# Calculated maximum shift of a host atom and outward shift of the neighbours for point defects in crystals that contain selenium

The table below lists the maximum shift of a host atom and outward shift of the neighbours of 20 point defects in crystals that contain selenium, all calculated with PET-OMat-S in UPET 0.3.1.

| crystal | crystal structure | defect | max. shift of a host atom (Å) | mean outward shift of neighbours (Å) |
|---|---|---|---|---|
| AlGaCu2Se4 | I-4 | Ga-on-Al antisite, cell of 32 atoms | 0.03 | 0.03 |
| SrMgSe2 | R-3m | Se vacancy, −1.5% biaxial strain in the (0001) plane, cell of 27 atoms | 0.06 | -0.05 |
| Mg2SeS | R-3m | Se-on-S antisite, cell of 28 atoms | 0.07 | 0.06 |
| YHSe | P-6m2 | Se vacancy, cell of 23 atoms | 0.07 | -0.02 |
| Pb4TeSeS2 | P2/m | Te-on-Se antisite, cell of 32 atoms | 0.09 | 0.09 |
| Pb2TeSe | R-3m | Te-on-Se antisite, cell of 32 atoms | 0.11 | 0.09 |
| As2Se3 | – | Se vacancy (site 2 of 3), sheet, cell of 29 atoms | 0.12 | 0.02 |
| Ge4Te3Se | Cm | Se-on-Te antisite (site 1 of 2), cell of 24 atoms | 0.12 | -0.07 |
| EuY2Se4 | I-42d | Eu vacancy, cell of 27 atoms | 0.13 | 0.04 |
| MgZnSe2 | R3m | Zn vacancy, cell of 27 atoms | 0.15 | 0.02 |
| MgZn5Se6 | Pmm2 | Zn vacancy (site 1 of 3), cell of 23 atoms | 0.18 | -0.04 |
| Pb5SeS4 | C2/m | Pb vacancy (next to 4 S and 2 Se), cell of 29 atoms | 0.22 | 0.14 |
| Sn3Pb5Se8 | P2/m | Se-on-Pb antisite (site 3 of 3), cell of 32 atoms | 0.22 | 0.00 |
| ZrHf2TeSe5 | – | Zr-on-Se antisite (site 4 of 5), sheet, cell of 27 atoms | 0.23 | 0.12 |
| Pb2SeS | P4/mmm | S vacancy, cell of 31 atoms | 0.40 | -0.09 |
| ZrSeS | – | Se vacancy, sheet, cell of 35 atoms | 0.42 | 0.42 |
| ZrTiSnSe6 | – | Se vacancy (next to 2 Ti and 1 Zr), sheet, cell of 26 atoms | 0.53 | 0.40 |
| ZnCdSe2 | P3m1 | Se vacancy (next to 4 Cd), cell of 31 atoms | 0.73 | -0.31 |
| Cd2TeSe | P-4m2 | Se vacancy, cell of 31 atoms | 0.77 | 0.00 |
| ZnAl2Se4 | I-4 | Al vacancy (site 1 of 2), cell of 34 atoms | 0.85 | -0.44 |

- Among these crystals, the Al vacancy in ZnAl2Se4 has the largest maximum shift of a host atom (0.85 Å). The smallest value, 0.03 Å, is found for the Ga-on-Al antisite in AlGaCu2Se4.
- In this set of crystals, the outward shift of the neighbours does not tell us much about the maximum shift of a host atom. The two show no clear connection.
- Here is another way to group the data. Taking only the 4 crystals that contain zinc, the mean maximum shift of a host atom is 0.48 Å. All the others give 0.22 Å.